Calculated values of formation energy and density of states near the Fermi level for 9 crystals that contain germanium are given below. All runs used r2SCAN in GPAW 26.7.0.

| crystal | structure | formation energy (eV/atom) | DOS within 0.2 eV of the Fermi level (states/eV per atom) |
|---|---|---|---|
| GePb4C3 | Amm2 | 1.21 | 0.16 |
| Ge3Sn2C | P3m1 | 0.41 | 0.09 |
| Si3Ge2SnC2 | Cmm2 | 0.40 | 0.20 |
| Ge6SnC | P3m1 | 0.26 | 0.04 |
| Si2GeC | Cm | 0.19 | 0.10 |
| ScCdGe | P6_3mc | -0.37 | 0.38 |
| PdGe | Pnma | -0.43 | 0.23 |
| Ti2NbSi2Ge | P2/m | -0.46 | 0.46 |
| Ti3VSi2Ge2 | Pm | -0.60 | 0.49 |

A higher density of states near the Fermi level tended to go with a lower formation energy in this table. GePb4C3 and Ge6SnC were one exception. Although GePb4C3 had the higher density of states near the Fermi level (0.16 states/eV per atom, against 0.04 states/eV per atom for Ge6SnC), its formation energy of 1.21 eV/atom was higher than the 0.26 eV/atom of Ge6SnC. The comparison of Si3Ge2SnC2 with Si2GeC likewise gave an exception. With 0.20 states/eV per atom, Si3Ge2SnC2 had the higher density of states near the Fermi level (0.10 states/eV per atom for Si2GeC), but its formation energy (0.40 eV/atom) was higher than that of Si2GeC (0.19 eV/atom). The density of states near the Fermi level ranged from 0.04 states/eV per atom for Ge6SnC up to 0.49 states/eV per atom for Ti3VSi2Ge2. Calculations like these do not tell whether a crystal can be made. Some of the crystals listed exist only on paper.